# Crystals of two elements: band gap and effective electron mass

We ran GLLB-SC calculations in GPAW 26.7.0 on 10 crystals of two elements, and what you see in the table are the resulting band gap and effective electron mass. Before these calculations, the crystal structures had already been relaxed with r2SCAN+D3(BJ). Unlike the other values, the mean atomic mass doesn't come from a calculation. The formula fixes it.

| crystal | band gap (eV) | electron mass (mₑ) | mean atomic mass (u) |
|---|---|---|---|
| PCl2 (P-1) | 3.82 | 1.4 | 34 |
| SnO2 (P6_3mc) | 4.07 | 0.3 | 50 |
| GaS (P-6m2) | 2.74 | 0.6 | 51 |
| WS2 (P6_3/mmc) | 1.55 | 0.6 | 83 |
| SiSe2 (Ibam) | 3.26 | 0.7 | 62 |
| CuI (P4/nmm) | 3.14 | 0.2 | 95 |
| SnS2 (P6_3mc) | 2.46 | 0.4 | 61 |
| HfCl4 (P2/c) | 6.36 | 2.5 | 64 |
| PtO2 (CdI2 type) | 2.40 | 1.0 | 76 |
| MoSe2 (P6_3/mmc) | 1.35 | 0.6 | 85 |

Effective electron mass and band gap don't seem to be connected in any clear way for these crystals. For effective electron mass, the two ends are HfCl4 at 2.5 mₑ and CuI at 0.2 mₑ.